## Band gap, transverse speed of sound and Young's modulus in crystals that contain zinc

The table below lists the band gap, transverse speed of sound and Young's modulus of 9 crystals that contain zinc. I calculated all values with PBEsol in the unnamed plane-wave code.

```
crystal               band gap (eV)  transverse speed of sound (km/s)  Young's modulus (GPa)
ZnHg4S5 (I-4m2)                 0.0                               1.6                     50
ThLaZn (Ima2)                   0.0                               1.6                     63
Th3LaZn2 (Fmm2)                 0.0                               1.6                     73
BaZn3Ga (I4mm)                  0.0                               1.9                     59
ZnCd3O4 (Pm-3m)                 0.0                               2.5                    138
ZnSnAsP (I2_12_12_1)            0.3                               2.7                     92
MgZn4S5 (I-4m2)                 2.2                               2.8                     79
La2ZnSiO6 (R-3)                 4.2                               2.8                    154
Mn3ZnGe2 (P6/mmm)               0.0                               3.1                    171
```

I see a general tendency for the transverse speed of sound to be higher when the Young's modulus is higher. It is a tendency, not a law. Th3LaZn2 and BaZn3Ga break the pattern. With 73 GPa, Th3LaZn2 has the higher Young's modulus (against 59 GPa for BaZn3Ga), while its transverse speed of sound of 1.6 km/s is lower than the 1.9 km/s of BaZn3Ga. Likewise, ZnCd3O4 has a higher Young's modulus than MgZn4S5 (138 GPa and 79 GPa), while the transverse speed of sound of ZnCd3O4, 2.5 km/s, is lower than the 2.8 km/s of MgZn4S5.

As is usual for PBEsol, the calculated band gaps are expected to be smaller than measured ones.